Calculated here with PBE in the unnamed code: density and volume per atom of 12 crystals that contain phosphorus, one row per crystal. The column for mean atomic mass is fixed by each formula and was not calculated.

```
crystal            density (g/cm³)  mean atomic mass (u)  volume per atom (Å³)
Ga3InAsP (P6mm)               3.48                 71.65                  34.2
Sr2P (rutile)                 2.92                 68.74                  39.1
PN (Pnma)                     4.20                 22.49                   8.9
Ga3P2 (R-3c)                  4.41                 54.22                  20.4
CdP (zinc blende)             4.62                 71.69                  25.8
Mo3P5 (Pm-3m)                 6.08                 55.34                  15.1
ZnSiP2 (C2/c)                 3.74                 38.85                  17.3
Al5P2 (P-3m1)                 2.42                 28.12                  19.3
PTe3 (Cu3Au type)             6.87                103.44                  25.0
SbP (rock salt)               5.67                 76.37                  22.4
BP2 (P4mm)                    3.13                 24.25                  12.9
YTl4P (P6/mmm)                8.89                156.23                  29.2
```

Of all entries, YTl4P comes out with the highest density (8.89 g/cm³) and Al5P2 with the lowest density (2.42 g/cm³). As a rule, though with exceptions, the mean atomic mass is higher in crystals whose density is higher. An exception is PN against Sr2P. Its density is higher (4.20 g/cm³ against 2.92 g/cm³), yet its mean atomic mass is lower (22.49 u against 68.74 u). Heavier atoms, lower density: for Sr2P this comes from the larger volume per atom, 39.1 Å³ compared with 8.9 Å³ for PN.